## Survey of lattice parameter a and formation energy in crystals of space group R3

Using GPAW with PW91, we computed the lattice parameter a and formation energy for a set of 6 crystals of space group R3, listed in the table that follows. One column, the mean atomic mass, is simply worked out from the formula rather than calculated.

```
crystal	mean atomic mass (u)	a (Å)	formation energy (eV/atom)
KNaTa2O6	52.00	5.439	-2.67
Li2TaNbO6	38.37	5.244	-2.67
VCr3Si4	39.91	6.536	-0.28
Co3IrSi3Ge	65.74	6.461	-0.43
ScAl2InO6	30.97	5.147	-2.76
ScGaIn2O6	44.03	5.378	-2.12
```

VCr3Si4 stands out with the largest lattice parameter a in the table (6.536 Å), and ScAl2InO6 has the smallest lattice parameter a (5.147 Å). There is a general tendency for a higher formation energy to come with a larger lattice parameter a, with some exceptions. Compare KNaTa2O6 with ScGaIn2O6: the lattice parameter a is larger for KNaTa2O6 (5.439 Å against 5.378 Å), while the formation energy is lower (−2.67 eV/atom against −2.12 eV/atom).